### Calculated ionisation energy and minimum direct gap for single layers

Using BLYP in Quantum ESPRESSO 7.5, we computed the ionisation energy and minimum direct gap of 6 single layers. The table summarizes these results. The crystal structures were relaxed beforehand with PBEsol.

| crystal | ionisation energy (eV) | minimum direct gap (eV) |
|---|---|---|
| PbBr2 | 6.736 | 3.2 |
| MoS2 | 5.689 | 1.8 |
| WS2 | 5.453 | 1.9 |
| Bi2Te2Se | 5.131 | 1.3 |
| Sc2Te2Se | 4.871 | 0.9 |
| Sb2Te2Se | 4.685 | 1.0 |

In most cases, the crystals with a higher ionisation energy also have a larger minimum direct gap. MoS2 and WS2 run against this trend. MoS2 has the higher ionisation energy (5.689 eV against 5.453 eV). Yet its minimum direct gap is smaller (1.8 eV against 1.9 eV). Among these crystals, the minimum direct gap is largest for PbBr2 (3.2 eV). It is smallest for Sc2Te2Se (0.9 eV).